**Table of lattice parameter c and minimum direct gap for crystals of space group R3m that contain chlorine**

For 6 crystals of space group R3m that contain chlorine, I ran optB88-vdW calculations in CP2K and collected the lattice parameter c and minimum direct gap in the table below.

| crystal | c (Å) | minimum direct gap (eV) |
|---|---|---|
| NaLiBrCl | 19.392 | 4.5 |
| LiAgCl2 | 20.613 | 2.3 |
| BaSnPCl | 23.700 | 1.2 |
| ScInAsCl | 24.666 | 1.6 |
| AlInAsCl | 24.729 | 1.5 |
| GaInAsCl | 24.927 | 1.2 |

GaInAsCl has the largest lattice parameter c in the table at 24.927 Å, and NaLiBrCl the smallest lattice parameter c at 19.392 Å. There is a tendency for the minimum direct gap to be smaller where the lattice parameter c is larger. An exception to this is AlInAsCl compared with BaSnPCl. Its lattice parameter c is larger (24.729 Å against 23.700 Å), and still its minimum direct gap (1.5 eV) is larger than that of BaSnPCl (1.2 eV). For the 3 crystals that contain indium, the mean lattice parameter c comes to 24.774 Å, compared with 21.235 Å for all other entries.